**A table of mean nearest-neighbour distance and surface energy for films that contain rhodium**

The table below lists the mean nearest-neighbour distance and surface energy of 17 films that contain rhodium, all calculated with PET-OMat-S in UPET 0.3.1.

| crystal | crystal structure | film | mean nearest-neighbour distance (Å) | surface energy (J/m²) |
|---|---|---|---|---|
| MnRhS4(010) | P2_1/c | 8.2 Å | 2.22 | 0.80 |
| Al4CoRh(11-20) | R-3m | 6.1 Å | 2.42 | 1.37 |
| RhGe(001) | Pnma | 6.5 Å | 2.46 | 1.36 |
| Al2NiRh(110) | P4/mmm | 8.4 Å | 2.49 | 1.57 |
| CoRh(11-20) | R-3m | 5.3 Å | 2.50 | 2.31 |
| SrRh2Ge2(101) | I4/mmm | 3.9 Å | 2.54 | 1.15 |
| TiMnRhGe(110) | F-43m | 10.5 Å | 2.55 | 1.80 |
| FeRh(110) | CsCl type | 6.4 Å | 2.56 | 1.94 |
| YRh2Ge2(100) | I4/mmm | 8.2 Å | 2.56 | 1.51 |
| RhRu(11-20) | R-3m | 6.7 Å | 2.58 | 2.56 |
| RhTe2(11-20) | CdI2 type | 9.8 Å | 2.59 | 0.72 |
| MnRh(110) | CsCl type | 16.9 Å | 2.60 | 1.94 |
| LaRhGe3(100) | I4mm | 6.6 Å | 2.61 | 0.90 |
| LaInRh2Sb(100) | I4mm | 6.6 Å | 2.64 | 0.99 |
| NbRh(110) | P4/mmm | 4.0 Å | 2.67 | 2.31 |
| RhSn(001) | P2_13 | 10.3 Å | 2.68 | 0.94 |
| RhPb2(101) | I4/mcm | 4.4 Å | 2.77 | 0.56 |

At the top end of the surface energy range sits RhRu(11-20) with 2.56 J/m², and at the bottom end sits RhPb2(101) with 0.56 J/m². Knowing the surface energy of a crystal in this set tells you little about its mean nearest-neighbour distance.